Table of density, lattice parameter a and Debye temperature for crystals of space group Pm-3m

The table lists 15 crystals of space group Pm-3m together with their density, lattice parameter a and Debye temperature, calculated with BEEF-vdW in VASP 6.6.1. The mean atomic mass given in the table is not a result of the calculations but follows directly from the chemical formula.

\begin{tabular}{lrrrr}
\hline
crystal & density (g/cm³) & mean atomic mass (u) & a (Å) & elastic Debye temperature (K) \\
\hline
Ba3InO & 5.28 & 109 & 5.548 & 175.68 \\
Pt4Se3S & 11.84 & 131 & 5.280 & 205.48 \\
Pt4SeS3 & 11.59 & 119 & 5.154 & 217.05 \\
Y3ScO & 4.68 & 66 & 4.880 & 264.71 \\
Y3InO & 5.97 & 80 & 4.799 & 327.91 \\
Y3AlO & 4.84 & 62 & 4.736 & 385.74 \\
Y3GaO & 5.58 & 70 & 4.716 & 349.67 \\
Hf3CdN4 & 12.03 & 88 & 4.597 & 488.59 \\
MgHf3N4 & 11.20 & 77 & 4.503 & 584.26 \\
Hf3CuN4 & 11.97 & 82 & 4.496 & 501.37 \\
Ta3VC4 & 12.35 & 80 & 4.420 & 609.26 \\
Ti4C3N & 5.00 & 30 & 4.313 & 952.39 \\
TaV3C4 & 8.18 & 48 & 4.264 & 789.07 \\
Ti3CrN4 & 5.52 & 31 & 4.231 & 864.61 \\
TiCr3N4 & 5.85 & 32 & 4.193 & 828.41 \\
\hline
\end{tabular}

Crystals with a larger lattice parameter a tend to have a lower Debye temperature. Of Ti4C3N and TiCr3N4, it is Ti4C3N that has the larger lattice parameter a (4.313 Å, against 4.193 Å for TiCr3N4). Its Debye temperature, however, is higher: 952.39 K against 828.41 K. The series Y3AlO 385.74 K, Y3GaO 349.67 K, Y3InO 327.91 K differs in one element only, taken from successive periods of the same group. The Debye temperature decreases monotonically along it.